Mean nearest-neighbour distance and minimum direct gap for a set of crystals that contain silicon

Listed below are the mean nearest-neighbour distance and minimum direct gap of 10 crystals that contain silicon, as calculated with r2SCAN in the unnamed code. The mean atomic mass is not a result of the calculations. It follows directly from the chemical formula.

```
crystal	structure	mean nearest-neighbour distance (Å)	minimum direct gap (eV)	mean atomic mass (u)
Si2Sn	I4_1/amd	2.47	0.2	58.29
HfSiGe2O8	C2/m	1.84	3.2	39.99
ZnGa2SiN4	I-42m	1.84	3.0	36.12
Si3N4	I-43d	1.74	4.9	20.04
MgSiSe3	R-3	2.50	1.4	57.86
Si7Ge	Pmm2	2.36	0.9	33.65
SiGeO4	C2/m	1.79	5.4	27.45
ZnAu2SiS4	Pmn2_1	2.22	1.9	76.96
Zr2SiGeO8	I-4m2	1.76	5.5	34.26
SiGeSnCO8	Imm2	1.57	2.8	29.95
```

On the whole, mean nearest-neighbour distance and minimum direct gap move in opposite directions: where the mean nearest-neighbour distance is larger, the minimum direct gap tends to be smaller. One exception is SiGeO4: its mean nearest-neighbour distance is larger than that of SiGeSnCO8 (1.79 Å against 1.57 Å), yet its minimum direct gap is larger, at 5.4 eV against 2.8 eV. The 4 crystals that contain oxygen have a mean minimum direct gap of 4.2 eV. For the others, the mean is 2.0 eV. Of all entries, Zr2SiGeO8 has the largest minimum direct gap (5.5 eV) and Si2Sn the smallest (0.2 eV).